**Calculated change in volume per atom and distance to the site's neighbours of phosphorus-doped crystals that contain nitrogen**

For 7 phosphorus-doped crystals that contain nitrogen, the change in volume per atom and distance to the site's neighbours given here were calculated with r2SCAN+D3(BJ), using the unnamed plane-wave code.

| crystal | crystal structure | defect | change in volume (%) | mean distance to neighbours (Å) |
|---|---|---|---|---|
| AgBC4N4 | P-43m | P-doped, cell of 40 atoms | −2.5 | 1.537 |
| Nb4N5 | I4/m | P-doped, cell of 36 atoms | 2.3 | 2.412 |
| Zr2Hf2NbN5 | R3m | P-doped, cell of 40 atoms | 2.6 | 2.450 |
| ZrZnN2 | P3m1 | P-doped, cell of 36 atoms | 2.6 | 2.464 |
| GaInN2 | Cm | P-doped, cell of 36 atoms | 3.3 | 2.314 |
| BaHfN2 | P4/nmm | P-doped, cell of 32 atoms | 3.4 | 2.414 |
| ScAlGa4N6 | Cm | P-doped, cell of 36 atoms | 3.5 | 2.288 |

For the crystals listed, the change in volume per atom and the distance to the site's neighbours appear to be unrelated in any clear way. The change in volume per atom ranges from −2.5 % for P-doped AgBC4N4 to 3.5 % for P-doped ScAlGa4N6.